**Computed density and band gap in crystals that contain chlorine**

The table below lists the density and band gap of 15 crystals that contain chlorine, all calculated with PBE+D3(BJ) in CP2K.

```
crystal	structure	density (g/cm³)	band gap (eV)
CsAgCl2	P4/nmm	4.070	2.18
RbLaAsCl	R3m	4.155	1.84
CuCl	P4_2/ncm	3.906	2.06
Sn2NClF4	Pmmm	3.561	0.00
Ca2CuCl2O2	I4/mmm	3.669	0.00
Cs5RbCl6	P-3m1	3.203	4.90
CuCl	I4_1/amd	4.024	1.35
CsPbBr2Cl	P4/mmm	4.453	1.78
BaSrIClF2	Pm	4.659	4.75
CuCl2	fluorite	3.897	0.00
NaAgCl2	P4/mmm	3.889	1.24
SiAsCl	Ima2	2.898	0.95
Na3LiCl4	Pm-3m	2.206	5.41
BiTeCl	P6_3mc	6.359	1.09
RbSrCl3	Cmcm	2.908	5.26
```

Of all entries, BiTeCl shows the highest density and Na3LiCl4 the lowest. Within this table, the band gap and the density show no clear relation to each other. One should expect band gaps obtained with PBE+D3(BJ) to be smaller, in most cases, than measured band gaps.